**Table of shear modulus and Poisson's ratio for crystals that contain sulfur**

We calculated the shear modulus and Poisson's ratio of 9 crystals that contain sulfur with PBE+D3. The runs were done in SIESTA. The table shows the results.

```
crystal             shear modulus (GPa)  Poisson's ratio
CdHgS2 (P-4m2)                    14.19           0.4040
Mg2CdHg2S5 (I-4m2)                14.28           0.3885
MgHgS2 (P-4m2)                    14.40           0.3884
CdS (wurtzite)                    14.69           0.3844
Cd2SeS (R3m)                      14.76           0.3808
ZnCdSeS (P3m1)                    19.02           0.3682
Mg2SeS (R3m)                      17.19           0.3541
Ga2CdS4 (I-4)                     21.96           0.2791
Sb2TeSeS (R3m)                    24.55           0.2380
```

Crystals with a higher Poisson's ratio mostly have a lower shear modulus. Compare ZnCdSeS and Mg2SeS. ZnCdSeS has a higher Poisson's ratio, 0.3682 against 0.3541. Yet its shear modulus is higher, 19.02 GPa against 17.19 GPa. The Poisson's ratio ranges from 0.2380 for Sb2TeSeS to 0.4040 for CdHgS2. The mean Poisson's ratio is 0.3936 for the crystals that contain mercury. There are 3 of them. The mean for all other crystals is 0.3341.